**Distance to the site's neighbours and change in volume per atom of selected point defects in crystals that contain carbon**

The table lists the distance to the site's neighbours and change in volume per atom of 7 point defects in crystals that contain carbon, calculated at the PET-OMat-S level with UPET.

```
crystal  crystal structure                                            defect  mean distance to neighbours (Å)  change in volume (%)
HfTiSiC             Pmc2_1                         S-doped, cell of 32 atoms                             2.42                 2.388
HfTiC                 Cmmm                        Zr-doped, cell of 24 atoms                             2.27                 1.743
C                     R-3m  3.12% P, +0.5% biaxial strain in the (111) plane                             1.70                 1.495
Ta3CN2                 R32                         B-doped, cell of 24 atoms                             2.27                 1.269
Ta3AlC2           P6_3/mmc                                          12.5% Zn                             3.00                -0.015
YHfC4                 Pmmm                                            25% Ca                             2.83                -0.036
SiSnC2                 R3m                        Al-doped, cell of 28 atoms                             1.98                -2.095
```

Within this table, no clear relation between the change in volume per atom and the distance to the site's neighbours is apparent. The largest change in volume per atom in the table, 2.388 %, belongs to S-doped HfTiSiC, and the smallest, -2.095 %, to Al-doped SiSnC2.